Results for single layers: density of states near the Fermi level and work function

For 9 single layers, the table gives the density of states near the Fermi level and work function, all calculated in SIESTA at the LDA level. These calculations start from structures that were relaxed with r2SCAN+D3(BJ) beforehand.

```
crystal     DOS within 0.2 eV of the Fermi level (states/eV per atom)  work function (eV)
TaS2                                                            0.801                 6.3
NbMoS4                                                          0.527                 6.2
NbW2S6                                                          0.325                 6.0
HfTiSe4                                                         0.210                 5.6
Nb2PdSe2S4                                                      0.177                 5.6
Ti2PTe2                                                         0.464                 5.2
HfTiTe2Se2                                                      0.332                 5.2
HfTaTe2S2                                                       0.538                 4.9
ReMoS4                                                          0.591                 4.6
```

Among these, TaS2 has the largest work function (6.3 eV) and ReMoS4 has the smallest work function (4.6 eV). Sorting by work function doesn't bring the density of states near the Fermi level into any clear order here. The mean work function is 5.9 eV across the 3 crystals that contain niobium, compared with 5.3 eV across the others.